Minimum optical phonon frequency and formation energy computed for a set of crystals of space group C2/c that contain oxygen

Below are the calculated minimum optical phonon frequency and formation energy of 9 crystals of space group C2/c that contain oxygen. The calculations used SevenNet-l3i5 as implemented in SevenNet. The mean atomic mass depends only on the formula of a crystal and is therefore not part of the calculated results.

| crystal | mean atomic mass (u) | min. optical phonon at Γ (cm⁻¹) | formation energy (eV/atom) |
|---|---|---|---|
| GaAuO3 | 62.9 | 47 | -0.81 |
| Na2PbO2 | 57.0 | -98 | -1.19 |
| MgH2SeO5 | 20.6 | 65 | -1.31 |
| Ga2Ge2O7 | 36.1 | 83 | -1.72 |
| CaSn2O5 | 44.7 | -59 | -1.93 |
| Ca2In2O5 | 43.3 | -177 | -2.04 |
| CaCdSi2O6 | 30.5 | 74 | -2.54 |
| LuTiSi2O7 | 35.5 | 68 | -3.00 |
| LuYSi2O7 | 39.3 | 61 | -3.25 |

Among these crystals, Ga2Ge2O7 has the highest minimum optical phonon frequency, 83 cm⁻¹, and Ca2In2O5 has the lowest, -177 cm⁻¹. Crystals with a higher minimum optical phonon frequency tend to have a lower mean atomic mass, though not in every case. The comparison of GaAuO3 with Ca2In2O5 runs against the tendency: the minimum optical phonon frequency of GaAuO3 is higher (47 cm⁻¹ against -177 cm⁻¹), whereas its mean atomic mass is higher (62.9 u against 43.3 u). The mean minimum optical phonon frequency is -54 cm⁻¹ for the 3 crystals that contain calcium and 38 cm⁻¹ for all other entries. When reading the phonon table, a negative frequency should be taken as an imaginary one. Its presence means that the structure is not stable in this form.